### Defect formation energy and maximum shift of a host atom across a set of point defects in crystals that contain zinc

We have now calculated the defect formation energy and maximum shift of a host atom for 13 point defects in crystals that contain zinc, using SevenNet-0 in SevenNet 0.13.0, and the results are collected in the table.

| crystal | crystal structure | defect | defect formation energy (eV) | max. shift of a host atom (Å) |
|---|---|---|---|---|
| ZnCd5Te3Se3 | Cm | Se-on-Te antisite (next to 3 Cd and 1 Zn), cell of 36 atoms | -0.316 | 0.15 |
| Mg2Zn3O5 | R3m | Mg interstitial, cell of 31 atoms | 1.044 | 0.69 |
| MgZn2O3 | P3m1 | H interstitial, cell of 37 atoms | 1.115 | 0.67 |
| ZnCd4Te4Se | I-4m2 | Te-on-Cd antisite (next to 2 Se and 2 Te), cell of 30 atoms | 1.548 | 0.31 |
| ZnTe | wurtzite | Te vacancy, +1% biaxial strain in the (0001) plane, cell of 35 atoms | 1.664 | 1.56 |
| ZnS | wurtzite | S vacancy, cell of 35 atoms | 2.440 | 0.83 |
| ZnCd5Se3S3 | P3m1 | Cd vacancy (site 2 of 5), cell of 35 atoms | 2.751 | 0.31 |
| Zn3HgS4 | Pm | Zn vacancy (site 3 of 3), +2% biaxial strain in the (010) plane, cell of 31 atoms | 2.857 | 0.16 |
| Sc6ZnGeN8 | P-42m | Zn-on-Sc antisite (site 3 of 3), cell of 32 atoms | 4.272 | 0.04 |
| Mg2ZnCdO4 | P4/mmm | O vacancy (next to 2 Cd and 4 Mg), cell of 31 atoms | 4.673 | 0.70 |
| MgZn5O6 | Cm | O vacancy (site 6 of 6), cell of 35 atoms | 5.045 | 0.26 |
| MgZnSnO4 | Imma | O vacancy (next to 1 Mg, 2 Sn and 1 Zn), cell of 27 atoms | 5.074 | 0.39 |
| Mg5Zn2O7 | C2/m | Mg vacancy (site 3 of 3), cell of 41 atoms | 6.474 | 0.19 |

None of the other crystals reaches the defect formation energy of the Mg vacancy in Mg5Zn2O7, which is 6.474 eV, and none goes below that of the Se-on-Te antisite in ZnCd5Te3Se3, which is -0.316 eV. The maximum shift of a host atom and the defect formation energy don't seem to be connected in any clear way here. The maximum shift of a host atom barely separates the Mg interstitial in Mg2Zn3O5 from the O vacancy in Mg2ZnCdO4, at 0.69 Å and 0.70 Å, while the defect formation energy does, at 1.044 eV and 4.673 eV. All defects here are neutral. Their energies refer to atoms exchanged with the pure elements.